The change in volume per atom and distance to the site's neighbours of 10 point defects in crystals that contain nitrogen are given below. These values come from calculations with PET-MAD-S 1.6 in UPET 0.3.1.

```
crystal     crystal structure                                                                defect  change in volume (%)  mean distance to neighbours (Å)
Zr3N2                    R-3c                                                              16.7% Pb                   5.5                           2.6377
Mo2AlN               P6_3/mmc                                                                 25% P                   4.6                           2.4994
ZrHf2CN2                 P3m1                                            Cl-doped, cell of 24 atoms                   2.9                           2.4881
Zr2Hf2TiN5                R3m                                            Pb-doped, cell of 40 atoms                   2.2                           2.4342
AlGaIn2N4                P3m1                                            Zn-doped, cell of 32 atoms                   1.1                           2.0839
ZrWN2                   P-6m2                                                                25% Sn                   0.9                           2.0970
AlN                  P6_3/mmc                                            Ga-doped, cell of 32 atoms                   0.8                           2.0175
MoN                  P6_3/mmc                                                                 25% W                   0.6                           2.1179
ZnSiN2                    R3m  Al-doped, −1.6% biaxial strain in the (0001) plane, cell of 28 atoms                   0.1                           1.7915
Ti6CN5                   C2/m                                                                 10% O                   0.1                           2.1950
```

Of the crystals in the table, 4 contain zirconium. Their average change in volume per atom is 2.9 %. For the remaining crystals the average is 1.2 %. Compare any two crystals in the table. In most cases, the one with the larger change in volume per atom also has the larger distance to the site's neighbours. An example against the trend is Zn-doped AlGaIn2N4 compared with Ti6CN5 with 10% O. With 1.1 % against 0.1 %, Zn-doped AlGaIn2N4 has the larger change in volume per atom. Its distance to the site's neighbours, however, is smaller: 2.0839 Å against 2.1950 Å.